### Table of band gap and effective electron mass: crystals that contain zirconium

This table collects 8 crystals that contain zirconium. Their band gap and effective electron mass were calculated with CP2K at the PBEsol level. Unlike the other columns, the mean atomic mass is worked out from the formula alone.

| crystal | structure | band gap (eV) | electron mass (mₑ) | mean atomic mass (u) |
|---|---|---|---|---|
| Zr3HfO8 | I-42m | 4.091 | 0.78 | 48.35 |
| Sr2ZrHfO6 | I4/m | 3.791 | 0.63 | 54.09 |
| Sr2ZrHfO6 | Pmm2 | 3.544 | 0.57 | 54.09 |
| SrCaZr2O6 | Amm2 | 3.505 | 0.81 | 40.61 |
| BaSrZrHfO6 | P4/nmm | 3.338 | 0.46 | 59.07 |
| Zr3GeO8 | Pmm2 | 2.069 | 0.48 | 39.52 |
| ZrTeO4 | Cmmm | 1.225 | 0.41 | 47.14 |
| ZrSi2C3 | P6_3mc | 0.560 | 0.46 | 30.57 |

As a rule of thumb for this set, the larger the band gap, the larger the effective electron mass, with some exceptions. One exception is Sr2ZrHfO6 (I4/m). Its band gap is larger than that of SrCaZr2O6 (3.791 eV against 3.505 eV), yet its effective electron mass is smaller (0.63 mₑ against 0.81 mₑ). The largest band gap in this set belongs to Zr3HfO8 (4.091 eV). The smallest belongs to ZrSi2C3 (0.560 eV).